Calculated Poisson's ratios of 8 crystals of the Cu3Au type are given below. Method: PBE. Program: SIESTA. Mean atomic masses are taken from the formulas, not from the calculations.

```
crystal  mean atomic mass (u)  Poisson's ratio
Li3As                    23.9            0.270
Li3Cd                    33.3            0.297
Al3Co                    35.0            0.297
FeNi3                    58.0            0.297
NbZn3                    72.3            0.240
FePd3                    93.8            0.336
MgAu3                   153.8            0.390
FePt3                   160.3            0.336
```

- Crystals with a higher mean atomic mass mostly have a higher Poisson's ratio as well.
- One exception: NbZn3, with mean atomic mass 72.3 u, has a Poisson's ratio of 0.240, while Li3Cd, with mean atomic mass 33.3 u, has 0.297. So NbZn3 has the higher mean atomic mass but its Poisson's ratio is lower.
- Poisson's ratio ranges from 0.240 for NbZn3 to 0.390 for MgAu3.